Below are 7 point defects in crystals that contain cobalt with their density of states near the Fermi level and maximum atomic spin moment, all computed at the PW91 level using SIESTA. All crystal structures used here come from an earlier relaxation with PBE.

| crystal | crystal structure | defect | DOS within 0.4 eV of the Fermi level (states/eV per atom) | max. spin moment of an atom (μB) |
|---|---|---|---|---|
| MnCoNiPd | Pmmm | 25% Zn | 1.0 | 3.606 |
| Al4Co3Rh | Im-3m | Fe-doped, cell of 32 atoms | 0.5 | 3.011 |
| Fe3Co2Ni | P-3m1 | Pt-doped, cell of 36 atoms | 1.0 | 2.881 |
| Co2PBr | P-6m2 | 25% Fe | 0.9 | 2.248 |
| CoIr | R-3m | Co-on-Ir antisite, −1.5% biaxial strain in the (0001) plane, cell of 32 atoms | 1.4 | 1.674 |
| CoNiSi | half-Heusler | Ni-on-Co antisite, cell of 24 atoms | 1.2 | 1.400 |
| VFeCoSi | F-43m | Co-on-V antisite, cell of 32 atoms | 0.7 | 1.295 |

In this table, maximum atomic spin moment and density of states near the Fermi level show no clear relation. The largest maximum atomic spin moment in the table belongs to MnCoNiPd with 25% Zn (3.606 μB), the smallest to the Co-on-V antisite in VFeCoSi (1.295 μB).